For 12 crystals that contain tellurium we calculated the mean nearest-neighbour distance and density with PBEsol, using GPAW 26.7.0, and the results are collected in the following table. The column with the mean atomic mass needs no calculation, since the formula fixes it.

| crystal | structure | mean atomic mass (u) | mean nearest-neighbour distance (Å) | density (g/cm³) |
|---|---|---|---|---|
| K3TeH | Pm-3m | 49.2 | 2.860 | 2.77 |
| BaSrZnTeO6 | F-43m | 51.4 | 2.127 | 6.60 |
| NaGaTeSe | P4mm | 74.8 | 2.988 | 5.32 |
| AlTe | rock salt | 77.3 | 2.893 | 5.30 |
| ZnCd3Te2Se2 | Pm | 102.0 | 2.586 | 5.77 |
| NaCuHgTe2 | P-4m2 | 108.5 | 2.812 | 6.49 |
| Ga2Tl2Te2SeS | Pm | 114.3 | 2.651 | 7.03 |
| Ba2TeSe | P4/nmm | 120.3 | 3.294 | 5.15 |
| LiLu4AlTe8 | F-43m | 125.3 | 2.740 | 6.62 |
| Cd3HgTe4 | P-4m2 | 131.0 | 2.804 | 6.40 |
| AuSn2SbTe5 | P3m1 | 132.7 | 2.977 | 7.68 |
| GePb3Te4 | R3m | 150.6 | 2.985 | 7.76 |

The mean atomic mass does not follow the mean nearest-neighbour distance in any obvious direction for this set. A similar mean nearest-neighbour distance does not mean a similar mean atomic mass: NaGaTeSe has 2.988 Å and GePb3Te4 has 2.985 Å, but their mean atomic masses are 74.8 u and 150.6 u.